The mean nearest-neighbour distance and band gap of crystals that contain caesium

This table contains 20 crystals that contain caesium together with their mean nearest-neighbour distance and band gap. None of the values were taken from elsewhere, since I calculated all of them with PBE+D4 in CP2K.

```
crystal	mean nearest-neighbour distance (Å)	band gap (eV)
CsAgO (I4/mmm)	2.387	1.503
CsAu (CsCl type)	3.736	0.992
Cs2CaH2Cl2 (P4/mmm)	2.781	3.812
Cs3Sb2Cl9 (P-3m1)	2.869	2.329
CsCdF3 (cubic perovskite)	2.462	3.260
Cs2NaAgF6 (Fm-3m)	2.366	0.000
CsRb3H4 (Pm-3m)	3.037	2.485
CsK3 (Fm-3m)	4.774	0.000
CsHgF3 (cubic perovskite)	2.524	0.605
Cs2Rb2BrCl3 (P4mm)	3.536	4.625
CsLaAl2As2 (Pm)	2.810	0.293
CsNaF2 (R-3m)	2.635	5.411
Cs2RbAgF6 (Fm-3m)	2.424	0.000
CsRbH2 (P4/mmm)	3.081	2.112
CsGaS2 (C2/c)	2.638	3.109
Cs2KAgF6 (Fm-3m)	2.402	0.000
CsCaF3 (cubic perovskite)	2.480	6.920
CsH (rock salt)	3.158	2.277
CsTlBr3 (cubic perovskite)	3.156	0.000
CsSrF3 (cubic perovskite)	2.616	6.197
```

I found that CsCdF3 and CsCaF3 are very close in mean nearest-neighbour distance, with 2.462 Å and 2.480 Å, while the band gap is 3.260 eV for the first and 6.920 eV for the second. I also checked whether the band gap depends on the mean nearest-neighbour distance, but the values in the table show no clear link. For the 4 crystals that contain silver, I got a mean band gap of 0.376 eV, compared with 2.777 eV for all other crystals in the table. I should mention that PBE+D4 usually gives band gaps that are smaller than the measured values.